# Computed maximum atomic spin moment and density of states near the Fermi level: crystals of two elements

For this exercise we took 9 crystals of two elements and calculated their maximum atomic spin moment and density of states near the Fermi level with WC, using Elk 10.4.9. The results are in the table. All structures had been relaxed with PBE before we ran the calculations described here. Unlike the other columns, the mean atomic mass needed no calculation. We worked it out from the formula.

| crystal | structure | mean atomic mass (u) | max. spin moment of an atom (μB) | DOS within 0.2 eV of the Fermi level (states/eV per atom) |
|---|---|---|---|---|
| MnPd3 | Cu3Au type | 93.5 | 3.934 | 1.0 |
| TbTe | WC type | 143.3 | 5.745 | 3.6 |
| TiCo | CsCl type | 53.4 | 0.847 | 1.0 |
| AlFe | CsCl type | 41.4 | 0.747 | 1.1 |
| TiSi2 | fluorite | 34.7 | 0.000 | 1.1 |
| FePd3 | Cu3Au type | 93.8 | 3.323 | 0.9 |
| Ni3Cu | Pmmm | 59.9 | 0.572 | 1.5 |
| Mn3Al | Fm-3m | 47.9 | 0.802 | 1.4 |
| TiTe | rock salt | 87.7 | 0.976 | 1.8 |

As a rule, a larger maximum atomic spin moment went along with a higher mean atomic mass in this table. The rule was a tendency, and it had exceptions. Not all crystals followed this. Compared with Ni3Cu, Mn3Al had a larger maximum atomic spin moment, 0.802 μB against 0.572 μB, and still a lower mean atomic mass, 47.9 u against 59.9 u. We split the table into two groups. The 3 crystals that contain titanium had a mean maximum atomic spin moment of 0.608 μB, and the rest had a mean of 2.521 μB. The largest maximum atomic spin moment in the table belonged to TbTe, with 5.745 μB, and the smallest to TiSi2, with 0.000 μB.